### Calculated Debye temperature, volume per atom and elastic constant C44 for crystals of the Cu3Au type

The table below lists Debye temperature, volume per atom and elastic constant C44 for 8 crystals of the Cu3Au type. All values were calculated with r2SCAN in VASP 6.6.1.

| crystal | elastic Debye temperature (K) | volume per atom (Å³) | C44 (GPa) |
|---|---|---|---|
| ThPb3 | 136.0 | 29.4 | 27.95 |
| La3Sn | 194.1 | 32.1 | 29.00 |
| LaGa3 | 277.9 | 22.0 | 36.34 |
| YNi3 | 369.9 | 14.0 | 69.82 |
| ScAl3 | 643.0 | 17.1 | 80.45 |
| HfAl3 | 434.6 | 16.7 | 82.02 |
| ZrPd3 | 370.0 | 16.0 | 97.75 |
| AlNi3 | 538.5 | 11.0 | 150.59 |

For volume per atom, La3Sn is at the top with 32.1 Å³. AlNi3 is at the bottom with 11.0 Å³. Volume per atom and elastic constant C44 mostly move in opposite directions. Where the volume per atom is larger, the elastic constant C44 is usually lower. HfAl3 and YNi3 go against this. HfAl3 has the larger volume per atom, 16.7 Å³ against 14.0 Å³. Yet its elastic constant C44 is higher, 82.02 GPa against 69.82 GPa. Split the table by whether the crystals contain aluminium. The 3 that do average 14.9 Å³ in volume per atom, the others 22.7 Å³.